This table holds calculated values, not measured ones: the formation energy, density and mean nearest-neighbour distance of 16 crystals that contain titanium, obtained with vdW-DF-cx in SIESTA 5.4.2. The column for mean atomic mass needs no calculation. It follows from the formula of each crystal.

| crystal | structure | formation energy (eV/atom) | density (g/cm³) | mean nearest-neighbour distance (Å) | mean atomic mass (u) |
|---|---|---|---|---|---|
| TiPt4Te6Se4 | P3m1 | -0.364 | 8.94 | 2.6535 | 127.31 |
| Zr3Hf2Ti3N8 | P2/m | -2.163 | 8.40 | 2.1798 | 55.39 |
| Ba2TiPbO6 | P4/mmm | -2.664 | 7.25 | 2.1889 | 62.57 |
| Hf3TiSe8 | C2/m | -1.202 | 7.09 | 2.5872 | 101.26 |
| TiTa2Sn2Se10 | P3m1 | -0.666 | 6.74 | 2.6538 | 95.79 |
| SrTi2PbO6 | P4/mmm | -3.062 | 6.69 | 2.1182 | 48.65 |
| Ti2NbN3 | Cmmm | -1.926 | 6.46 | 2.1165 | 38.44 |
| ZrTiGe2 | P-6m2 | -0.643 | 6.28 | 2.6445 | 71.09 |
| ZrTi2VC4 | Pmmm | -0.838 | 5.68 | 2.1415 | 35.74 |
| Sr2TiNbO6 | P4/mmm | -3.436 | 5.47 | 2.1269 | 41.20 |
| ZrTiH2 | Pm | -0.451 | 5.17 | 1.9087 | 35.28 |
| Ti3NbSi4 | Pm | -0.771 | 4.86 | 2.4867 | 43.61 |
| TiO2 | P2_1/c | -3.324 | 4.60 | 1.9218 | 26.62 |
| Li2TiO3 | C2/c | -2.944 | 3.49 | 1.9951 | 18.29 |
| TiBr2Cl2 | P2 | -1.748 | 3.42 | 2.3376 | 55.71 |
| CaTiF6 | Fm-3m | -3.766 | 2.36 | 1.9272 | 25.24 |

On the whole, the density is higher where the mean atomic mass is higher, though not in every case. The tendency does not hold for TiBr2Cl2 and ZrTi2VC4. The mean atomic mass of TiBr2Cl2 is 55.71 u and that of ZrTi2VC4 is 35.74 u, but the density of TiBr2Cl2, 3.42 g/cm³, is lower than the 5.68 g/cm³ of ZrTi2VC4. I find TiBr2Cl2 less dense than ZrTi2VC4 even though its atoms are heavier. Each atom occupies 27.048 Å³, against 10.446 Å³ in ZrTi2VC4, and this outweighs the extra mass. If I take the 3 crystals that contain selenium, their densities average 7.59 g/cm³. For the rest of the table the average is 5.39 g/cm³.

Not all of these crystals are known to be makeable, and calculations of this kind cannot settle that. Some exist only on paper.